Let's look at 13 point defects in crystals that contain nitrogen. We use UPET with PET-OMat-S to calculate their maximum shift of a host atom, outward shift of the neighbours and defect formation energy, and the table sums them up.

| crystal | crystal structure | defect | max. shift of a host atom (Å) | mean outward shift of neighbours (Å) | defect formation energy (eV) |
|---|---|---|---|---|---|
| YScGaN3 | P3m1 | Y-on-Ga antisite, cell of 24 atoms | 0.10 | 0.08 | −2.701 |
| Nb2CN | Imm2 | N-on-C antisite, cell of 32 atoms | 0.01 | 0.00 | −2.031 |
| GaAlN2 | P3m1 | Al-on-Ga antisite, cell of 36 atoms | 0.06 | −0.05 | −1.918 |
| HfTiCN | R3m | N-on-C antisite, cell of 28 atoms | 0.03 | 0.02 | −1.655 |
| Hf3TiN4 | Pm-3m | Hf-on-Ti antisite, cell of 32 atoms | 0.03 | 0.00 | −0.131 |
| Ga4PN3 | P3m1 | Ga-on-P antisite, cell of 32 atoms | 0.11 | 0.07 | 1.077 |
| Si2GeSn3N8 | Imm2 | N vacancy (next to 1 Ge, 1 Si and 2 Sn), cell of 27 atoms | 0.29 | 0.02 | 1.233 |
| AlGaAsN | P3m1 | As-on-Ga antisite, cell of 36 atoms | 0.41 | 0.41 | 1.535 |
| GaN | wurtzite | N vacancy, +2% biaxial strain in the (0001) plane, cell of 35 atoms | 0.02 | −0.02 | 1.802 |
| Hf5CN4 | R-3m | Hf vacancy (site 3 of 3), cell of 29 atoms | 0.08 | 0.08 | 2.034 |
| Si5GeN8 | Pm | Ge-on-Si antisite (site 4 of 5), cell of 28 atoms | 0.09 | 0.08 | 2.497 |
| AlGaInN3 | P3m1 | N vacancy (next to 3 Al and 1 In), cell of 35 atoms | 0.29 | 0.04 | 3.400 |
| YSc2N3 | P4/mmm | Y vacancy, cell of 47 atoms | 0.12 | 0.09 | 8.541 |

Maximum shift of a host atom and outward shift of the neighbours tend to move together here: a larger maximum shift of a host atom usually comes with a larger outward shift of the neighbours. Compare the N vacancy in Si2GeSn3N8 with the Hf vacancy in Hf5CN4. With 0.29 Å against 0.08 Å, the N vacancy in Si2GeSn3N8 has the larger maximum shift of a host atom, yet its outward shift of the neighbours of 0.02 Å comes out smaller than the 0.08 Å we find for the Hf vacancy in Hf5CN4. The defects are neutral, and their energies are for atoms exchanged with the pure elements.